# Table of density of states near the Fermi level, mean nearest-neighbour distance and density for crystals of two elements

The table lists 20 crystals of two elements with their density of states near the Fermi level, mean nearest-neighbour distance and density. All values were calculated with PBEsol in VASP.

\begin{tabular}{lrrrr}
\hline
crystal & structure & DOS within 0.2 eV of the Fermi level (states/eV per atom) & mean nearest-neighbour distance (Å) & density (g/cm³) \\
\hline
Al7Ag & Pmmm & 0.408 & 2.8324 & 3.8 \\
WMo3 & Pmma & 0.577 & 2.7149 & 12.7 \\
GaAu2 & P6\_3/mmc & 0.306 & 2.6825 & 15.4 \\
InMo3 & P4/mmm & 0.658 & 2.7345 & 10.0 \\
HfMo2 & cubic Laves & 0.523 & 2.8004 & 11.7 \\
Co2Cu3 & Immm & 0.744 & 2.4370 & 9.4 \\
CsN3 & I4/mcm & 0.923 & 1.7169 & 2.0 \\
AlCu & Pmmn & 0.254 & 2.4901 & 5.7 \\
LiO & zinc blende & 1.855 & 1.8953 & 1.8 \\
Cu3Se2 & P-42\_1m & 0.813 & 2.4195 & 6.9 \\
Cd2Au3 & P-3m1 & 0.307 & 2.7627 & 13.5 \\
TaV & P-3m1 & 1.570 & 2.6134 & 12.2 \\
Pt5Rh3 & I4/mmm & 1.747 & 2.7325 & 18.5 \\
FeCo3 & P4/mmm & 1.081 & 2.4406 & 9.1 \\
LuTe & zinc blende & 0.619 & 2.8702 & 6.9 \\
Al4Ag & R-3m & 0.320 & 2.7960 & 4.4 \\
Ru6W & I4/mmm & 1.038 & 2.6594 & 13.7 \\
In4Ag & C2/m & 0.395 & 3.0569 & 8.1 \\
CoPd & Pmmn & 1.110 & 2.4991 & 10.8 \\
TaAl2 & fluorite & 1.056 & 2.6871 & 6.5 \\
\hline
\end{tabular}

Knowing the mean nearest-neighbour distance of a crystal in this table does not tell us much about its density. At the top of the range lies Pt5Rh3, with a density of 18.5 g/cm³. At the bottom lies LiO, with 1.8 g/cm³. Compare GaAu2 and TaAl2. Their mean nearest-neighbour distance is nearly the same, 2.6825 Å and 2.6871 Å. Their density, however, differs clearly: 15.4 g/cm³ and 6.5 g/cm³.